The table lists the defect formation energy and maximum gap near the Fermi level of 11 hydrogen interstitials. All values were calculated with PBEsol in Quantum ESPRESSO 7.5.

| crystal | crystal structure | defect | defect formation energy (eV) | max. gap near the Fermi level (eV) |
|---|---|---|---|---|
| Mg2SiO4 | spinel | H interstitial, cell of 29 atoms | 3.988 | 4.78 |
| MgAlGaO4 | Imma | H interstitial, cell of 29 atoms | 3.191 | 3.68 |
| Li2TaNbO6 | R3 | H interstitial, cell of 41 atoms | 0.942 | 3.24 |
| AlN | zinc blende | H interstitial, cell of 55 atoms | 2.747 | 3.13 |
| AlGa3GeO8 | Cm | H interstitial, cell of 27 atoms | 1.511 | 2.58 |
| LiMgN | Pnma | H interstitial, cell of 25 atoms | 1.714 | 1.97 |
| Si2GeN4 | Imma | H interstitial, cell of 29 atoms | 2.478 | 1.80 |
| AlIn3O6 | R3 | H interstitial, cell of 41 atoms | 0.905 | 1.64 |
| K2NbSbO6 | Pmm2 | H interstitial, cell of 31 atoms | 0.108 | 0.55 |
| LiMnO2 | Fddd | H interstitial, cell of 33 atoms | 1.136 | 0.51 |
| Si13Ge3 | Cm | H interstitial, cell of 33 atoms | 1.297 | 0.25 |

The maximum gap near the Fermi level ranges from 0.25 eV for the H interstitial in Si13Ge3 to 4.78 eV for the H interstitial in Mg2SiO4. There is a positive tendency. Where the defect formation energy is higher, the maximum gap near the Fermi level is mostly larger too. Not every pair fits. For the H interstitial in Si2GeN4 the defect formation energy is 2.478 eV and the maximum gap near the Fermi level is 1.80 eV. For the H interstitial in Li2TaNbO6 they are 0.942 eV and 3.24 eV. The maximum gap near the Fermi level of the H interstitial in Si2GeN4 is smaller, although its defect formation energy is higher. For the 3 crystals that contain magnesium, the maximum gap near the Fermi level averages 3.48 eV. The remaining crystals average 1.71 eV. The defects are neutral. Their energies refer to atoms exchanged with the pure elements.